Crystals of four elements and their band gaps

We calculate the band gaps of 12 crystals of four elements with r2SCAN0 in VASP 6.6.1, and the following table reports the results. The geometries rest on PBEsol, with which we relax each crystal before the calculations reported here. The mean atomic mass does not come from the calculations. It follows directly from the formula.

| crystal | structure | band gap (eV) | mean atomic mass (u) |
|---|---|---|---|
| LaLuAl2O6 | R32 | 7.83 | 46.4 |
| LaYAl2O6 | R32 | 7.44 | 37.8 |
| HfTi2Si3O12 | P1 | 7.03 | 30.6 |
| Si2Ge3SnN8 | Pm | 4.75 | 36.1 |
| Ba2SrTi3O9 | Pm | 4.55 | 43.3 |
| MgCdSn2O6 | R3 | 4.53 | 47.0 |
| Na2ZnSnO4 | C2/m | 4.51 | 36.8 |
| BaSrTi2O6 | Fm-3m | 4.35 | 41.7 |
| Ba2TiPbO6 | Fm-3m | 4.01 | 62.6 |
| Al4InSb2As3 | Cm | 2.67 | 69.1 |
| AlAuTeS | I2_12_12_1 | 2.01 | 95.9 |
| CaLiGaAs2 | P3m1 | 1.14 | 53.3 |

- For the band gap, LaLuAl2O6 marks the upper end of the table at 7.83 eV, and CaLiGaAs2 marks the lower end at 1.14 eV.
- Crystals with a larger band gap mostly have a lower mean atomic mass.
- One exception concerns LaLuAl2O6 and Na2ZnSnO4: LaLuAl2O6 has the larger band gap, 7.83 eV compared with 4.51 eV, but its mean atomic mass, 46.4 u, is higher than the 36.8 u of Na2ZnSnO4.
- LaYAl2O6 and Si2Ge3SnN8 form a further exception. LaYAl2O6 has the larger band gap (7.44 eV against 4.75 eV), but its mean atomic mass of 37.8 u is higher than the 36.1 u of Si2Ge3SnN8.
- The 8 crystals that contain oxygen have a mean band gap of 5.53 eV, the others one of 2.64 eV.